Here we collect 17 films with (10-10) faces together with their surface energy and mean nearest-neighbour distance. Every value was calculated with PET-OMat-S, using UPET 0.3.1.

```
crystal	crystal structure	film	surface energy (J/m²)	mean nearest-neighbour distance (Å)
HfTi2N3(10-10)	P-3m1	5.3 Å	2.558	1.9665
MgCd2O3(10-10)	P-3m1	5.6 Å	1.083	2.0664
ZnS(10-10)	P6_3mc	6.7 Å	0.458	2.2598
Zn2SeS(10-10)	P6_3mc	13.4 Å	0.398	2.3486
GaP(10-10)	wurtzite	13.4 Å	0.646	2.3517
Co3Ni2Ir(10-10)	P-3m1	4.4 Å	2.287	2.3671
Al3NiCu2(10-10)	P-3m1	3.6 Å	1.474	2.4702
Al2Cu(10-10)	CdI2 type	9.8 Å	1.014	2.5112
CoCuSn2(10-10)	P-3m1	3.4 Å	0.961	2.5406
InP(10-10)	wurtzite	10.9 Å	0.512	2.5408
ZrAlNi(10-10)	P-62m	17.8 Å	1.964	2.5593
NiTe(10-10)	NiAs type	13.8 Å	0.451	2.6075
YAlNi(10-10)	P-62m	6.0 Å	1.379	2.6101
Ti2Ga(10-10)	P6_3/mmc	15.5 Å	1.980	2.6337
Os(10-10)	hcp	14.2 Å	3.257	2.6736
Al5W(10-10)	P6_322	8.4 Å	1.992	2.6774
Au(10-10)	hcp	15.1 Å	0.639	2.8440
```

The surface energy and the mean nearest-neighbour distance do not appear to be related in any clear way here.